**The volume per atom, band gap on the k-point mesh and net spin moment per atom of crystals that contain gallium**

Using VASP with PBE+U, the volume per atom, band gap on the k-point mesh and net spin moment per atom were calculated for 8 crystals that contain gallium, and the table below gives the values. Zero stands for any gap under 0.1 eV. Derived from the formula alone, the mean atomic mass is not a calculated result.

```
crystal               mean atomic mass (u)  volume per atom (Å³)  gap on the k-point mesh (eV)  net moment per atom (μB)
Gd3Ga8Au2Hg (Immm)                     116                  20.1                           0.0                       1.6
Gd3Ga2Co6 (Im-3m)                       88                  16.2                           0.0                       1.5
Eu2Zn3Ga2Cu12 (R-3m)                    74                  15.3                           0.0                       0.8
NbMnGaO5 (C2/c)                         37                  12.8                           2.4                       0.0
MnGa4O7 (Cmcm)                          37                  13.3                           1.2                       0.4
RbMnGaF6 (Imma)                         36                  16.6                           3.1                       0.0
GaNi2PO6 (Cmcm)                         31                  12.4                           1.8                       0.0
LiGaFeF6 (P321)                         27                  11.6                           3.2                       0.4
```

In most cases, a crystal with a higher mean atomic mass has a smaller band gap on the k-point mesh. Compared with GaNi2PO6, NbMnGaO5 has the higher mean atomic mass (37 u against 31 u). Even so, its band gap on the k-point mesh is larger: 2.4 eV against 1.8 eV. A mean band gap on the k-point mesh of 2.2 eV is found for the 3 crystals that contain manganese, compared with 1.0 eV for the others.